## Calculated mean nearest-neighbour distance, birefringence, electronic permittivity and static permittivity for crystals that contain strontium

Using the unnamed code, the mean nearest-neighbour distance, birefringence, electronic permittivity and static permittivity of the 10 crystals that contain strontium collected in this table were computed with r2SCAN.

\begin{tabular}{lrrrrr}
\hline
crystal & structure & mean nearest-neighbour distance (Å) & birefringence, extraordinary less ordinary index & electronic relative permittivity & static relative permittivity \\
\hline
SrPtTeO6 & P312 & 2.0173 & -0.3926 & 4.06 & 8.68 \\
SrBi2O6 & P-31m & 2.1626 & -0.3199 & 4.05 & 10.84 \\
SrTiO3 & R3c & 2.0570 & -0.0297 & 5.49 & 259.58 \\
SrSnO3 & R-3c & 2.1484 & -0.0239 & 3.96 & 20.60 \\
SrCl2 & fluorite & 3.0287 & 0.0000 & 2.77 & 7.34 \\
Sr3CaO4 & Pm-3m & 2.5409 & 0.0000 & 3.53 & 39.16 \\
Sr2NbInO6 & Fm-3m & 2.1696 & 0.0000 & 4.24 & 120.62 \\
SrSe & rock salt & 3.1368 & 0.0000 & 4.69 & 10.43 \\
BaSrTe2 & R-3m & 3.4139 & 0.0058 & 5.34 & 11.03 \\
SrO & P6\_3/mmc & 2.4654 & 0.0059 & 3.16 & 9.35 \\
\hline
\end{tabular}

At the upper end of the range of mean nearest-neighbour distance lies BaSrTe2 with 3.4139 Å, and at the lower end SrPtTeO6 with 2.0173 Å. There is a general tendency for the mean nearest-neighbour distance to be larger where the birefringence is higher. An exception is SrO: its birefringence (0.0059) is higher than that of SrSe (0.0000), yet its mean nearest-neighbour distance, 2.4654 Å, is smaller than that of SrSe (3.1368 Å). Close agreement in birefringence between BaSrTe2 (0.0058) and SrO (0.0059) is not matched by their mean nearest-neighbour distance, which is 3.4139 Å and 2.4654 Å.